Table of gap between filled and empty levels, maximum atomic spin moment and distance to the site's neighbours for point defects in crystals that contain sulfur

Below are the gap between filled and empty levels, maximum atomic spin moment and distance to the site's neighbours of 7 point defects in crystals that contain sulfur, all calculated with PBEsol using VASP 6.6.1.

| crystal | crystal structure | defect | gap between filled and empty levels (eV) | max. spin moment of an atom (μB) | mean distance to neighbours (Å) |
|---|---|---|---|---|---|
| Zn3Al2S6 | R3 | As-doped, cell of 33 atoms | 0.500 | 0.33 | 2.3376 |
| Mg8Se5S3 | R3m | 11.1% As | 0.440 | 0.30 | 2.6137 |
| RbLiS | P4/nmm | Sb-doped, cell of 24 atoms | 0.000 | 0.27 | 2.8272 |
| In2SeS | – | 25% Sb, sheet | 0.000 | 0.14 | 2.8337 |
| CdZnS2 | P3m1 | Mn-doped, cell of 32 atoms | 1.028 | 4.19 | 2.3942 |
| SnS2 | – | As-doped, sheet, cell of 36 atoms | 0.000 | 0.20 | 2.7117 |
| K2MnS2 | Ibam | 12.5% Br | 0.139 | 4.10 | 2.7149 |

The maximum atomic spin moment and the gap between filled and empty levels tend to move together in this set: crystals with a larger maximum atomic spin moment usually have a larger gap between filled and empty levels. An exception to this is K2MnS2 with 12.5% Br. Its maximum atomic spin moment (4.10 μB) is larger than that of As-doped Zn3Al2S6 (0.33 μB), yet its gap between filled and empty levels (0.139 eV) is smaller than the 0.500 eV of As-doped Zn3Al2S6.